# Crystals that contain mercury: band gap, formation energy and mean nearest-neighbour distance

For 12 crystals that contain mercury I calculated the band gap, formation energy and mean nearest-neighbour distance with PBE+D3, running the calculations in SIESTA. The table lists the results.

```
crystal     structure  band gap (eV)  formation energy (eV/atom)  mean nearest-neighbour distance (Å)
Hg4Te3Se        P-43m            0.0                     -0.1880                               2.7555
MgHgI4          P-4m2            2.0                     -0.9804                               2.8192
CaHgF4           Cmmm            2.9                     -2.8122                               2.2811
MgHgTeSe          R3m            0.5                     -0.6640                               2.6720
MgHgSe2          P3m1            0.6                     -0.7959                               2.5957
Ba2ZnHgO4      P4/mmm            0.0                     -1.8689                               2.1869
Mg2CdHg2S5      I-4m2            1.1                     -0.9061                               2.5029
Hg5Te4Se          R3m            0.0                     -0.1807                               2.7898
ZnHg4Se5        I-4m2            0.0                     -0.2964                               2.6362
Mg2HgS3        P6_3mc            1.4                     -1.2323                               2.4681
Cd5Hg3Te8          Cm            0.2                     -0.2744                               2.8312
ZnHg2Te3         Imm2            0.0                     -0.2068                               2.7270
```

Of all the crystals here, Hg5Te4Se has the highest formation energy (-0.1807 eV/atom) and CaHgF4 the lowest formation energy (-2.8122 eV/atom). On the whole, a larger mean nearest-neighbour distance goes with a higher formation energy in this table.

MgHgI4 has a larger mean nearest-neighbour distance than ZnHg4Se5 (2.8192 Å against 2.6362 Å), yet its formation energy is lower (-0.9804 eV/atom against -0.2964 eV/atom). The 5 crystals that contain tellurium have a mean formation energy of -0.3028 eV/atom, the others one of -1.2703 eV/atom. Whether each of these crystals can be made is not something these calculations can tell. A few exist only on paper.